**Computed work function and mean nearest-neighbour distance of films with (10-11) faces**

I ran r2SCAN calculations in the unnamed plane-wave code for 10 films with (10-11) faces, and the table collects the resulting work function and mean nearest-neighbour distance.

| crystal | crystal structure | film | work function (eV) | mean nearest-neighbour distance (Å) |
|---|---|---|---|---|
| Ti2O(10-11) | – | 11 Å, Ti at the surface | 3.5 | 2.092 |
| Zr13Ti2O10(10-11) | – | 12 Å, Ti at the surface | 2.9 | 2.168 |
| Hf5N4(10-11) | R-3m | 11.0 Å | 3.9 | 2.177 |
| Pt3Ru2(10-11) | R-3m | 4.7 Å | 5.2 | 2.576 |
| Ta18Al19Ga2(10-11) | – | 13 Å, Ga at the surface | 4.0 | 2.633 |
| Ti(10-11) | P6/mmm | 11.4 Å | 4.0 | 2.659 |
| Pd4Mo(10-11) | R-3m | 7.1 Å | 4.8 | 2.673 |
| Zr3Hf(10-11) | – | 10 Å, Hf at the surface | 3.9 | 3.069 |
| Zr(10-11) | – | 10 Å, Zr at the surface | 3.8 | 3.088 |
| YZr3(10-11) | – | 10 Å, Y at the surface | 3.4 | 3.128 |

The mean nearest-neighbour distance does not say much about the work function here. The two do not follow any clear pattern. The largest work function in the table belongs to Pt3Ru2(10-11) (5.2 eV), and the smallest to Zr13Ti2O10(10-11) (2.9 eV).